For 8 films with (11-20) faces that contain phosphorus, the ionisation energy and electron affinity were computed with GPAW using SCAN. The values are collected in the table below. The crystal structures had been relaxed beforehand with PBEsol.

```
crystal           crystal structure    film  ionisation energy (eV)  electron affinity (eV)
AlGaSbP(11-20)                 P3m1  12.3 Å                    4.92                    3.98
GaTlAsP(11-20)                  R3m   6.2 Å                    5.21                    4.66
AlBPN(11-20)                    R3m   9.5 Å                    5.25                    3.89
Ga2AsP(11-20)                   R3m   5.9 Å                    5.40                    4.94
GaBP2(11-20)                   P3m1   7.0 Å                    5.41                    4.24
AlGa2As2P(11-20)               P3m1   7.9 Å                    5.46                    4.13
Al2GaAsP2(11-20)               P3m1   5.9 Å                    5.67                    5.11
Al2GaAs2P(11-20)               P3m1   4.0 Å                    5.87                    3.71
```

Ordering the crystals by electron affinity does not bring any clear order into their values of ionisation energy.